Crystals that contain antimony: calculated density and volume per atom

Using PBE+D3(BJ) in GPAW 26.7.0, we computed the density and volume per atom of 11 crystals that contain antimony. The table summarizes what came out. Unlike the other columns, the mean atomic mass needs no calculation, since the formula alone determines it.

| crystal | density (g/cm³) | volume per atom (Å³) | mean atomic mass (u) |
|---|---|---|---|
| Bi3SbSe6 (R-3m) | 7.35 | 27.60 | 122 |
| In2Sb2Te5Se (Cm) | 6.67 | 29.61 | 119 |
| Sc2Sb2Te3Se3 (Cm) | 6.06 | 26.10 | 95 |
| Sb2Te3 (Pnma) | 6.62 | 31.43 | 125 |
| BiSb3Te3Se3 (Cm) | 6.80 | 29.15 | 119 |
| Na5CuSb2 (R-3m) | 3.48 | 25.20 | 53 |
| SbAsP2 (P1) | 5.04 | 21.29 | 65 |
| Zn2HgSbP (P4mm) | 6.96 | 23.08 | 97 |
| NiSbTe4 (P2/m) | 7.43 | 25.72 | 115 |
| AlB3SbN3 (P3m1) | 4.85 | 9.54 | 28 |
| Bi2Sb4Te6Se3 (C2/m) | 6.99 | 30.21 | 127 |

In most rows, a higher mean atomic mass is paired with a higher density. Treat this as a tendency, not a rule. When Sb2Te3 and NiSbTe4 are compared, the tendency is reversed: Sb2Te3 has the higher mean atomic mass, 125 u against 115 u, yet its density is lower, 6.62 g/cm³ against 7.43 g/cm³. Sb2Te3 has heavier atoms than NiSbTe4, yet it is less dense. This follows from the volume per atom, 31.43 Å³ for Sb2Te3 against 25.72 Å³ for NiSbTe4, because density is mean atomic mass divided by volume per atom. A second exception is In2Sb2Te5Se, which has a higher mean atomic mass than Zn2HgSbP (119 u against 97 u), yet its density is lower than that of Zn2HgSbP (6.67 g/cm³ against 6.96 g/cm³). Why is In2Sb2Te5Se less dense than Zn2HgSbP when its atoms are heavier? They are spread out more, at 29.61 Å³ per atom compared with 23.08 Å³, and with density being mean atomic mass over volume per atom, the volume difference wins. The highest density in the table belongs to NiSbTe4, and the lowest density belongs to Na5CuSb2. Splitting the table by whether the crystals contain tellurium gives a mean density of 6.76 g/cm³ for those 6 crystals and 5.54 g/cm³ for the rest.